Computed maximum shift of a host atom and outward shift of the neighbours of cadmium vacancies in crystals that contain oxygen

For 13 cadmium vacancies in crystals that contain oxygen, we calculated the maximum shift of a host atom and outward shift of the neighbours with SevenNet-l3i5, using SevenNet 0.13.0. The results are collected in the table.

| crystal | crystal structure | defect | max. shift of a host atom (Å) | mean outward shift of neighbours (Å) |
|---|---|---|---|---|
| ZnCdSn2O6 | R3 | Cd vacancy, cell of 39 atoms | 0.197 | 0.052 |
| MgCdSn2O6 | R3 | Cd vacancy, cell of 39 atoms | 0.152 | 0.060 |
| In2CdO4 | spinel | Cd vacancy, cell of 27 atoms | 0.093 | 0.092 |
| TiCd2SnO6 | R3 | Cd vacancy (site 1 of 2), cell of 39 atoms | 0.198 | 0.096 |
| MgCd2O3 | P-3m1 | Cd vacancy, cell of 23 atoms | 0.119 | 0.105 |
| CaCd3O4 | P4/mmm | Cd vacancy (site 2 of 2), cell of 31 atoms | 0.158 | 0.140 |
| ScInCdO4 | R3m | Cd vacancy, cell of 27 atoms | 0.144 | 0.143 |
| CdSbO3 | R3 | Cd vacancy (site 2 of 2), cell of 29 atoms | 0.411 | 0.148 |
| ZnCdO2 | Pmm2 | Cd vacancy, +1% biaxial strain in the (100) plane, cell of 31 atoms | 0.203 | 0.156 |
| CdFeO2 | R-3m | Cd vacancy, cell of 27 atoms | 0.199 | 0.186 |
| ZrHfCd2O6 | R3 | Cd vacancy (site 1 of 2), cell of 29 atoms | 0.259 | 0.194 |
| MgZnCd2O4 | Pm | Cd vacancy (site 1 of 2), cell of 31 atoms | 0.532 | 0.233 |
| CdO | wurtzite | Cd vacancy, −1% biaxial strain in the (0001) plane, cell of 35 atoms | 0.977 | 0.341 |

With 0.341 Å, the outward shift of the neighbours of the Cd vacancy in CdO is the largest in this table. The outward shift of the neighbours of the Cd vacancy in ZnCdSn2O6, 0.052 Å, is the smallest. If you compare the outward shift of the neighbours and the maximum shift of a host atom column, you will see that a larger outward shift of the neighbours mostly goes with a larger maximum shift of a host atom. One exception is the Cd vacancy in MgCd2O3, whose outward shift of the neighbours of 0.105 Å is larger than the 0.052 Å of the Cd vacancy in ZnCdSn2O6, whilst its maximum shift of a host atom, 0.119 Å, is smaller than 0.197 Å. The tendency is broken once more by the Cd vacancy in ScInCdO4 and the Cd vacancy in TiCd2SnO6. Although the outward shift of the neighbours of the Cd vacancy in ScInCdO4 is larger (0.143 Å against 0.096 Å), the maximum shift of a host atom of the Cd vacancy in ScInCdO4 is smaller, with 0.144 Å against 0.198 Å. If you split the table into the 3 crystals that contain tin and the rest, the mean outward shift of the neighbours is 0.069 Å for the first group and 0.174 Å for the second.